Formation energy and volume per atom computed for crystals that contain germanium

The table below lists the formation energy and volume per atom of 13 crystals that contain germanium, calculated with MACE-MPA-0 in MACE.

| crystal | structure | formation energy (eV/atom) | volume per atom (Å³) |
|---|---|---|---|
| Ge3Sn3As8 | R-3m | 0.143 | 25.375 |
| Si3GeSn | R3m | 0.107 | 23.764 |
| SiGe7Sn2 | R3m | 0.049 | 25.269 |
| Si11Ge | P3m1 | 0.004 | 20.644 |
| Al2Ni7Ge2 | P-6m2 | -0.363 | 12.482 |
| PrMn2Ge2C | P4/mmm | -0.389 | 14.993 |
| Mg4SiGe2SnN8 | P1 | -0.723 | 12.388 |
| ZnGeO3 | C2/m | -1.652 | 11.027 |
| TiGe3O8 | C2/m | -2.115 | 9.945 |
| ZrSiGeSnO8 | I-4 | -2.434 | 10.583 |
| ScTaGe2O8 | I-4 | -2.524 | 10.340 |
| Sc2Ge2O7 | C2/m | -2.706 | 12.853 |
| Zr3GeO8 | P-4m2 | -2.932 | 11.493 |

A higher formation energy mostly goes with a larger volume per atom in this table. Compare ZnGeO3 and Sc2Ge2O7: the formation energy is -1.652 eV/atom for ZnGeO3 and -2.706 eV/atom for Sc2Ge2O7, so ZnGeO3 has the higher formation energy. Its volume per atom, however, is smaller: 11.027 Å³ against 12.853 Å³. The 6 crystals that contain oxygen have a mean formation energy of -2.394 eV/atom. The others have a mean of -0.167 eV/atom. At one end of the formation energy range stands Ge3Sn3As8 with 0.143 eV/atom. At the other end stands Zr3GeO8 with -2.932 eV/atom. Calculations of this kind do not show whether all of these crystals can be made. Some of them exist only on paper.